The table lists the band gaps of 6 crystals of space group P3m1 that contain sulfur, calculated with HSE06 in the unnamed plane-wave code. All calculations start from structures relaxed with PBE+D3(BJ). Only the mean atomic mass is not a calculated value. It is derived from the formula.

```
crystal    band gap (eV)  mean atomic mass (u)
Pt2TeSeS2            0.0                110.14
Hf2SeS3              1.2                 88.69
Sn2SeS3              1.5                 68.76
V2TeSeS2             0.0                 62.10
Zr2SeS3              1.1                 59.60
Ti2SeS3              0.0                 45.15
```

The band gap increases step by step down the group: Ti2SeS3 0.0 eV, Zr2SeS3 1.1 eV, Hf2SeS3 1.2 eV. Knowing the band gap of a crystal in this table says little about its mean atomic mass.